## Computed density of states near the Fermi level and change in volume per atom of selected point defects in crystals that contain palladium

This brief collects calculated values of density of states near the Fermi level and change in volume per atom for 10 point defects in crystals that contain palladium. All calculations were done with PBE in the unnamed code.

| crystal | crystal structure | defect | DOS within 0.4 eV of the Fermi level (states/eV per atom) | change in volume (%) |
|---|---|---|---|---|
| Ti3Pd5 | P4/mmm | In-doped, cell of 32 atoms | 0.793 | 1.200 |
| BaPd2As2 | I4/mmm | K-doped, cell of 25 atoms | 0.533 | −0.170 |
| Li3Al2Pd3 | Pmm2 | Co-doped, cell of 32 atoms | 0.463 | −1.016 |
| YPd3I2N2 | Cc | Te-doped, cell of 32 atoms | 0.424 | −0.341 |
| Ga3Pd7 | C2/m | 14.3% In | 0.383 | 4.157 |
| In3Ag2Au3Pd4 | Imm2 | 16.7% Hg | 0.337 | −0.037 |
| Pd2SiGe | Pmc2_1 | Ni-doped, cell of 32 atoms | 0.336 | −0.951 |
| Zn2NiPd | Pmmm | Au-doped, cell of 32 atoms | 0.330 | 0.808 |
| Cu5Au2Pd | P4/mmm | Mg-doped, cell of 32 atoms | 0.296 | −0.176 |
| NiPdSi2 | Pmn2_1 | In-doped, cell of 32 atoms | 0.295 | 2.110 |

There is no clear connection between the change in volume per atom and the density of states near the Fermi level of these crystals.